## Mean nearest-neighbour distance and density of states near the Fermi level for a set of crystals of two elements

The table below lists the mean nearest-neighbour distance and density of states near the Fermi level of 8 crystals of two elements, calculated with PBE+D3(BJ)-ATM in the unnamed code.

\begin{tabular}{lrr}
\hline
crystal & mean nearest-neighbour distance (Å) & DOS within 0.2 eV of the Fermi level (states/eV per atom) \\
\hline
SiC (I-4m2) & 1.81 & 0.21 \\
MoO2 (rutile) & 2.00 & 0.32 \\
NbO2 (I4\_1/amd) & 2.01 & 0.25 \\
TiN (rock salt) & 2.11 & 0.41 \\
NbN (WC type) & 2.22 & 0.11 \\
NbAs (WC type) & 2.61 & 0.19 \\
PtTe2 (CdI2 type) & 2.71 & 0.43 \\
AlAu2 (I4/mmm) & 2.73 & 0.24 \\
\hline
\end{tabular}

AlAu2 shows the largest mean nearest-neighbour distance, 2.73 Å, whereas SiC shows the smallest, 1.81 Å. For these crystals, knowing the density of states near the Fermi level gives little indication of the mean nearest-neighbour distance.